### How titanium vacancies differ in maximum shift of a host atom, outward shift of the neighbours and defect formation energy

The table below lists the maximum shift of a host atom, outward shift of the neighbours and defect formation energy of 9 titanium vacancies, all calculated with SevenNet-l3i5 in SevenNet.

| crystal | crystal structure | defect | max. shift of a host atom (Å) | mean outward shift of neighbours (Å) | defect formation energy (eV) |
|---|---|---|---|---|---|
| Ti2SiGe | P2/m | Ti vacancy, cell of 23 atoms | 0.229 | -0.073 | 0.907 |
| Ti3CN2 | Immm | Ti vacancy (site 1 of 2), cell of 29 atoms | 0.112 | 0.081 | 4.889 |
| TiGa3N4 | Pm-3m | Ti vacancy, cell of 31 atoms | 0.398 | 0.133 | 2.643 |
| Y2Ti2O7 | Fd-3m | Ti vacancy, cell of 43 atoms | 0.404 | 0.235 | 14.837 |
| ZrTi2O | Cmmm | Ti vacancy, cell of 31 atoms | 0.105 | 0.096 | 1.729 |
| ZrTi3O8 | Cmmm | Ti vacancy (site 2 of 2), cell of 23 atoms | 0.147 | 0.132 | 14.359 |
| ZrHfTiN3 | P3m1 | Ti vacancy, cell of 23 atoms | 0.115 | 0.113 | 3.352 |
| Mg2TiSiO6 | R3 | Ti vacancy, cell of 39 atoms | 0.425 | 0.195 | 13.887 |
| HfTiC2 | R-3m | Ti vacancy, cell of 27 atoms | 0.133 | 0.122 | 7.667 |

The Ti vacancy in Mg2TiSiO6 tops the list for maximum shift of a host atom with 0.425 Å, while the Ti vacancy in ZrTi2O comes last with 0.105 Å. Where the outward shift of the neighbours is larger, the maximum shift of a host atom is mostly larger too. Not every pair fits. With an outward shift of the neighbours of 0.113 Å, the Ti vacancy in ZrHfTiN3 is ahead of the Ti vacancy in Ti2SiGe at -0.073 Å, but its maximum shift of a host atom of 0.115 Å is smaller than the 0.229 Å of the Ti vacancy in Ti2SiGe. With an outward shift of the neighbours of 0.133 Å against 0.132 Å, the Ti vacancy in TiGa3N4 and the Ti vacancy in ZrTi3O8 are close in that respect. Their maximum shifts of a host atom are not, at 0.398 Å and 0.147 Å. The 3 crystals that contain zirconium have a mean maximum shift of a host atom of 0.122 Å, the others one of 0.284 Å.

The defects are taken as neutral, with energies for atoms exchanged with the pure elements.